Computed outward shift of the neighbours and defect formation energy of antimony vacancies

We calculated the outward shift of the neighbours and defect formation energy of 9 antimony vacancies with PBE in VASP, and the table collects the results.

| crystal | crystal structure | defect | mean outward shift of neighbours (Å) | defect formation energy (eV) |
|---|---|---|---|---|
| Al3Ga2Sb4As | R3m | Sb vacancy (site 2 of 4), cell of 29 atoms | -0.4 | 3.256 |
| NiSb2 | Pnnm | Sb vacancy, cell of 23 atoms | 0.1 | 1.434 |
| Al2Ga3Sb5 | Cm | Sb vacancy (site 3 of 5), cell of 29 atoms | -0.1 | 2.734 |
| RuSbAs | Pmn2_1 | Sb vacancy, −1% biaxial strain in the (010) plane, cell of 23 atoms | 0.2 | 2.437 |
| BiSbTe2S | – | Sb vacancy, sheet, cell of 19 atoms | 0.3 | 1.566 |
| KSbS2 | C2/c | Sb vacancy, cell of 31 atoms | 1.1 | 2.354 |
| Al2SbAs | R3m | Sb vacancy, cell of 27 atoms | -0.3 | 2.912 |
| Al3Sb2As | P-4m2 | Sb vacancy (site 1 of 3), cell of 23 atoms | -0.3 | 3.135 |
| Al3GaSb3As | R3m | Sb vacancy (next to 1 Al and 3 Ga), cell of 31 atoms | -0.2 | 2.640 |

Comparing any two crystals, the one with the higher defect formation energy usually has the smaller outward shift of the neighbours. The Sb vacancy in KSbS2 and the Sb vacancy in NiSb2 go against this tendency: the Sb vacancy in KSbS2 has the higher defect formation energy (2.354 eV against 1.434 eV), yet its outward shift of the neighbours, 1.1 Å, is larger than that of the Sb vacancy in NiSb2, 0.1 Å. The defects considered are neutral. Atoms removed or added are exchanged with the pure elements.